### Screening results: volume per atom and elastic constant C11 for crystals that contain molybdenum

Using SevenNet 0.13.0 with SevenNet-0, we computed the volume per atom and elastic constant C11 for a set of 10 crystals that contain molybdenum, listed in the table that follows.

```
crystal	volume per atom (Å³)	C11 (GPa)
CrMoN2 (P3m1)	9.732	389.3
CrWMo2N4 (P-3m1)	9.881	443.2
TiVMoN3 (P3m1)	9.567	454.1
TiTaMo (I4mm)	16.749	248.2
Zr3Mo2 (R-3m)	19.654	132.0
CrMoB2 (I4_1md)	9.433	388.6
VMo7N8 (P3m1)	10.108	484.7
TiNbMoN3 (P3m1)	10.297	337.8
CuPt2Mo2 (I4mm)	14.788	309.1
CuMo3 (R-3m)	14.950	289.3
```

Zr3Mo2 stands out with the largest volume per atom in the table (19.654 Å³), and CrMoB2 has the smallest volume per atom (9.433 Å³). As a rule, though not without exceptions, a crystal with a larger volume per atom in this table has a lower elastic constant C11.

Compare VMo7N8 with CrMoB2: the volume per atom is larger for VMo7N8 (10.108 Å³ against 9.433 Å³), while the elastic constant C11 is higher (484.7 GPa against 388.6 GPa). Take VMo7N8 and TiNbMoN3. Their volume per atom is almost the same, 10.108 Å³ and 10.297 Å³, but the elastic constant C11 comes out clearly different, 484.7 GPa and 337.8 GPa.